Computed electron affinity, ionisation energy and band gap of single layers that contain sulfur

What you see in the table are the electron affinity, ionisation energy and band gap of 8 single layers that contain sulfur, calculated with PBEsol using Quantum ESPRESSO 7.5. Before any of this, the structures had already been relaxed with PBE.

| crystal | electron affinity (eV) | ionisation energy (eV) | band gap (eV) |
|---|---|---|---|
| HfSnS4 | 6.33 | 6.62 | 0.283 |
| TiS2 | 6.12 | 6.78 | 0.665 |
| WS2 | 3.95 | 5.75 | 1.807 |
| TiSnS4 | 6.39 | 6.50 | 0.000 |
| Mo3Se2S4 | 4.15 | 5.74 | 1.588 |
| Hf6TeSe10S | 5.02 | 5.51 | 0.490 |
| ZrSnS4 | 6.36 | 6.60 | 0.233 |
| WMoS4 | 4.17 | 5.88 | 1.712 |

If you sort by electron affinity, the band gap tends to drop as you go along. It is a tendency, not a strict rule. Not every pair fits. For TiS2 the electron affinity is 6.12 eV and for Hf6TeSe10S it is 5.02 eV, so TiS2 is ahead there. Its band gap, however, is larger: 0.665 eV for TiS2, 0.490 eV for Hf6TeSe10S. Averaged over the 3 crystals that contain tin, the electron affinity is 6.36 eV. Over the remaining crystals it is 4.68 eV.